I calculated the minimum direct gap and volume per atom of 8 crystals that contain gallium with PBEsol, using SIESTA, and collected the results in the table below.

```
crystal	structure	minimum direct gap (eV)	volume per atom (Å³)
ScAl2GaN4	P4mm	0.7	9.50
ScGaCu2O4	Imm2	1.5	11.87
Al2GaInN4	P3m1	1.2	12.01
GaInN2	Pmn2_1	0.4	13.49
Al2GaAsP2	Imm2	1.5	21.42
Ga2AsP	Pmn2_1	1.0	21.78
AlGaAsP	Pmm2	1.4	21.82
AlGaSbP	R3m	0.4	24.73
```

The minimum direct gap and the volume per atom do not follow each other in any clear way here. Of the crystals in the table, 3 contain arsenic. Their mean minimum direct gap is 1.3 eV, while the others average 0.8 eV.

These results do not establish that all of the crystals can be produced. Some of them have so far only been described on paper.